Table of density, mean nearest-neighbour distance and lattice parameter b for crystals of space group Immm that contain silicon

This table covers 6 crystals of space group Immm that contain silicon. For each, it gives the density, mean nearest-neighbour distance and lattice parameter b. We calculated them with CHGNet 0.3.0 in the chgnet package.

| crystal | density (g/cm³) | mean nearest-neighbour distance (Å) | b (Å) |
|---|---|---|---|
| WMo3Si8 | 7.07 | 2.623 | 7.920 |
| ZrSi2SnO8 | 5.27 | 1.853 | 6.417 |
| Si2GeSnO8 | 5.47 | 1.838 | 6.210 |
| LiSi | 1.45 | 2.466 | 5.519 |
| CoNi2Si6 | 4.85 | 2.319 | 5.426 |
| Co2NiSi6 | 4.93 | 2.309 | 5.394 |

In most cases, a larger lattice parameter b comes with a higher density. An exception is LiSi. Its lattice parameter b of 5.519 Å is larger than the 5.394 Å of Co2NiSi6. Its density of 1.45 g/cm³ is lower than the 4.93 g/cm³ of Co2NiSi6. Of all crystals here, WMo3Si8 has the largest lattice parameter b, with 7.920 Å. At the other end is Co2NiSi6, with 5.394 Å. Compare LiSi and CoNi2Si6. Their lattice parameter b is almost equal, at 5.519 Å and 5.426 Å. Their density differs, at 1.45 g/cm³ and 4.85 g/cm³.